A look at the Young's modulus and formation energy of crystals of two elements

For this comparison I took 16 crystals of two elements and calculated their Young's modulus and formation energy with r2SCAN+D3(BJ), using VASP.

```
crystal               Young's modulus (GPa)  formation energy (eV/atom)
HgSe (Pnma)                            25.0                     −0.2031
BeCl2 (Ibam)                           20.8                     −1.6497
ZrSe2 (P2_1/c)                         88.6                     −1.4924
CuTe (Pmmn)                            43.9                     −0.0597
SnSe2 (CdI2 type)                      49.6                     −0.4411
SrTe (rock salt)                       57.6                     −2.0583
InN (wurtzite)                        149.9                     −0.1706
Sb4Se3 (R-3m)                          53.7                     −0.1873
PCl3 (P6_3)                             8.9                     −0.8414
TiS2 (Pa-3)                           121.4                     −1.2653
BeCl2 (CdI2 type)                      37.8                     −1.3945
CdSe (NiAs type)                       44.3                     −0.6216
CdSe (zinc blende)                     40.6                     −0.7252
Ba2Si (antifluorite)                   30.9                     −0.3867
InTe (P6_3/mmc)                        32.4                     −0.4492
Mg3P2 (P-3m1)                          87.8                     −0.7982
```

Here the formation energy and the Young's modulus appear to go their own ways. The 3 crystals that contain chlorine average 22.5 GPa in Young's modulus. The remaining ones average 63.5 GPa. InN has the highest Young's modulus here (149.9 GPa), while PCl3 sits at the other end with 8.9 GPa.